### Table of mean nearest-neighbour distance and band gap for crystals of space group P2_1/m

Listed below are the calculated mean nearest-neighbour distance and band gap of 15 crystals of space group P2_1/m. All values come from rev-vdW-DF2 calculations carried out in VASP 6.6.1.

```
crystal	mean nearest-neighbour distance (Å)	band gap (eV)
ReMoTe4	2.71	0.00
ZrPtSe4	2.58	0.36
W2SeS3	2.44	0.90
Pb3TeO6	2.06	1.08
ZrTe2S	2.73	0.00
TiTeSe	2.62	0.00
TiTe3	2.83	0.00
HfTeS	2.65	0.00
SnTeSe	2.82	0.00
TiMoTeSe3	2.58	0.00
MoO3	1.77	1.76
SbAsO4	1.77	3.05
Sn2PbO3	2.20	0.64
MnRuP2	2.29	0.00
ReWTe4	2.72	0.00
```

As a general tendency, the band gap is smaller where the mean nearest-neighbour distance is larger. An exception is found in ZrPtSe4 and MnRuP2: although the mean nearest-neighbour distance of ZrPtSe4 is larger (2.58 Å against 2.29 Å), its band gap is larger than that of MnRuP2 (0.36 eV against 0.00 eV).